# Crystals that contain hafnium: mean nearest-neighbour distance and density

This log entry collects the mean nearest-neighbour distance and density of 14 crystals that contain hafnium, calculated at the PET-OMat-S level in UPET 0.3.1. Unlike the other columns, the mean atomic mass was not obtained from the calculations. It follows from the formula.

```
crystal             mean nearest-neighbour distance (Å)  mean atomic mass (u)  density (g/cm³)
ZrHfTi2W8 (P3m1)                                  2.787                   153             14.1
ZrHf2B2C (P3m1)                                   2.362                    80              9.7
Hf2TiN3 (C2/m)                                    2.191                    74             11.2
ZrHfW4 (F-43m)                                    2.856                   168             15.0
Hf2PN (R-3m)                                      2.380                   100             11.4
Hf3Ta3BC5 (Cm)                                    2.263                    96             13.3
ZrHf2C3 (Cmcm)                                    2.323                    81             10.5
Hf2CoNi2PtSi4 (Cm)                                2.394                    84              9.9
Hf2Al3 (Fdd2)                                     2.730                    88              8.0
HfInN2 (P4/nmm)                                   2.281                    80             10.6
HfVCoSi2 (I-4m2)                                  2.445                    69              7.9
Hf4BS2N (P-3m1)                                   2.396                   100             11.0
ZrHf3O8 (Pmmm)                                    2.197                    63              9.5
HfCdO3 (Pnma)                                     2.134                    68              8.8
```

As a rule, though with exceptions, the mean nearest-neighbour distance is larger in crystals whose mean atomic mass is higher. An exception is Hf3Ta3BC5 against HfVCoSi2. Its mean atomic mass is higher (96 u against 69 u), yet its mean nearest-neighbour distance is smaller (2.263 Å against 2.445 Å). The largest mean nearest-neighbour distance in the table belongs to ZrHfW4 (2.856 Å), the smallest mean nearest-neighbour distance to HfCdO3 (2.134 Å).